The table lists band gaps for 13 crystals of space group Pm, calculated at the r2SCAN+rVV10 level with VASP 6.6.1. Structures used here come from an earlier relaxation with rev-vdW-DF2. Mean atomic masses are taken from the formulas, not from the calculations.

\begin{tabular}{lrr}
\hline
crystal & mean atomic mass (u) & band gap (eV) \\
\hline
W2Mo2Te5S3 & 108 & 0.361 \\
Sn4Te6SeS & 113 & 0.000 \\
HfPtSe3S & 107 & 0.361 \\
ZrMoTe3Se & 108 & 0.000 \\
Ge2Bi3SbTe8 & 137 & 0.554 \\
W3MoTe4Se4 & 123 & 0.963 \\
Cr2ReMoO12 & 36 & 0.000 \\
VSnSe2S2 & 65 & 0.000 \\
WMo3Te6Se2 & 116 & 0.830 \\
Al3B5N8 & 15 & 2.570 \\
Ge3SnSe4 & 82 & 0.790 \\
MgCdSn2O4 & 55 & 0.797 \\
Zr4Te6SeS & 103 & 0.000 \\
\hline
\end{tabular}

Averaged over the 5 crystals that contain sulfur, the band gap is 0.144 eV, compared with 0.813 eV for the rest. Sorting by mean atomic mass does not bring the band gaps into any clear order.